We calculated the band gaps of 8 crystals of space group R3m that contain phosphorus. The method was LDA, and the program was GPAW. Before these calculations, all structures had been relaxed with PBEsol. The mean atomic mass is not a calculated result. It follows directly from the chemical formula.

```
crystal	mean atomic mass (u)	band gap (eV)
GaBP2	35.62	0.304
Rb2K2ZnP2	53.78	0.566
Ga2AsP	61.34	0.890
AlGaSbP	62.36	0.000
GaSbP2	63.36	0.000
AlIn3SbP3	73.27	0.287
Cd2PI	95.67	0.000
BaSrPI	95.71	1.272
```

Within this set, the mean atomic mass does not follow the band gap in any evident way. Splitting the table helps here. The 3 crystals that contain antimony average 0.096 eV in band gap, and the rest average 0.606 eV. A known tendency of LDA is to give band gaps that are smaller than measured values.